Below are density of states near the Fermi level and volume per atom for 8 crystals that contain silicon. All numbers come from our own PBE calculations in VASP 6.6.1. Calculated with PBE, volumes are usually slightly too large and densities slightly too low.

| crystal | DOS within 0.2 eV of the Fermi level (states/eV per atom) | volume per atom (Å³) |
|---|---|---|
| HfTiSi (half-Heusler) | 2.352 | 20.338 |
| ScNi2Si2 (I4/mmm) | 0.688 | 14.015 |
| Ni2SiGe (P4/mmm) | 0.555 | 12.713 |
| TiNiMo2Si4 (Pm) | 0.494 | 13.779 |
| Zn4Ni5Si (P4/mmm) | 0.384 | 11.975 |
| Ni2PdIrSi4 (Pm) | 0.258 | 13.622 |
| SrAgSi3 (I4mm) | 0.234 | 19.995 |
| W2Si3Ge (Amm2) | 0.128 | 14.112 |

The volume per atom is largest for HfTiSi (20.338 Å³) and smallest for Zn4Ni5Si (11.975 Å³). The density of states near the Fermi level and the volume per atom vary here without any clear connection. The 5 crystals that contain nickel have a mean volume per atom of 13.221 Å³. The others average 18.148 Å³.